**Computed values for films with (100) faces: mean nearest-neighbour distance, minimum direct gap, surface energy and electron affinity**

Below are the mean nearest-neighbour distance, minimum direct gap, surface energy and electron affinity of 12 films with (100) faces. None of these numbers comes from experiment. They were all calculated in the unnamed plane-wave code at the HSE06 level.

```
crystal          crystal structure    film  mean nearest-neighbour distance (Å)  minimum direct gap (eV)  surface energy (J/m²)  electron affinity (eV)
Ba2Cu2O3(100)                 C2/m   6.5 Å                                1.975                     3.25                    0.5                    1.28
Cu2SiS3(100)                Cmc2_1  16.2 Å                                2.167                     3.00                    0.2                    3.17
Pb3O4(100)                    Pbam  17.0 Å                                2.200                     2.56                    0.2                    4.35
Ba2ZrO4(100)                I4/mmm   8.3 Å                                2.216                     3.86                    0.8                    0.82
SrCu2SiS4(100)               I-42m   9.2 Å                                2.282                     2.52                    0.4                    3.19
Ag2GeTeS2(100)                Imm2   8.3 Å                                2.355                     2.02                    0.2                    4.04
LaZnPO(100)                 P4/nmm  12.0 Å                                2.355                     1.92                    0.9                    2.23
ZnHgSe2(100)                Pna2_1  10.7 Å                                2.470                     1.67                    0.2                    4.37
SrAlGaSe4(100)              P4/nbm   3.8 Å                                2.518                     3.44                    0.2                    3.00
Al2CuAgTe4(100)              I-42m   6.1 Å                                2.525                     1.48                    0.7                    4.20
CdSn4Se5(100)                 I4/m   9.3 Å                                2.733                     1.45                    0.2                    3.59
Pb7Se2S5(100)                 C2/m   8.2 Å                                2.734                     1.76                    0.3                    3.36
```

The minimum direct gap and the mean nearest-neighbour distance tend to move in opposite directions in this table. A crystal with a larger minimum direct gap will most often have a smaller mean nearest-neighbour distance. A few may break the pattern. The trend does not hold for every pair. Compare SrAlGaSe4(100) with SrCu2SiS4(100). The minimum direct gap of SrAlGaSe4(100) is 3.44 eV, that of SrCu2SiS4(100) is 2.52 eV. But the mean nearest-neighbour distance of SrAlGaSe4(100) is larger, at 2.518 Å against 2.282 Å.